### Crystals that contain calcium: formation energy and band gap

Below are formation energy and band gap of 14 crystals that contain calcium. The values come from PBE calculations run in VASP 6.6.1.

| crystal | formation energy (eV/atom) | band gap (eV) |
|---|---|---|
| CaMgF4 (P4/mmm) | -3.613 | 6.14 |
| Ca2ClF3 (R3m) | -3.518 | 5.93 |
| BaCa3Ti4O12 (Im-3m) | -3.090 | 1.81 |
| CaAl4PbTe8 (P422) | -0.607 | 1.38 |
| Rb2CaSnBr6 (P4/mmm) | -1.640 | 1.27 |
| SrCa2MgPb2 (Pmn2_1) | -0.416 | 0.00 |
| Sr3Ca5In2Bi2 (Fmm2) | -0.519 | 0.00 |
| CaMg4Hf (P-6m2) | 0.125 | 0.00 |
| CaGaSi3 (Fmm2) | -0.124 | 0.00 |
| Ca4NbPS8 (C2/m) | -1.245 | 0.00 |
| CaMn2Se4 (spinel) | -0.734 | 0.00 |
| Ca3Ru2O7 (I4/mmm) | -1.941 | 0.00 |
| CaAl2C2 (P2/m) | 0.145 | 0.00 |
| CaZn4Pd (Cmmm) | -0.396 | 0.00 |

Formation energy is highest for CaAl2C2, at 0.145 eV/atom, and lowest for CaMgF4, at -3.613 eV/atom. As a rule, the band gap is smaller in crystals whose formation energy is higher. CaAl4PbTe8 and Ca3Ru2O7 go against this tendency. CaAl4PbTe8 has the higher formation energy (-0.607 eV/atom against -1.941 eV/atom), yet its band gap is larger: 1.38 eV against 0.00 eV. As usual for PBE, the band gaps here are likely smaller than measured ones.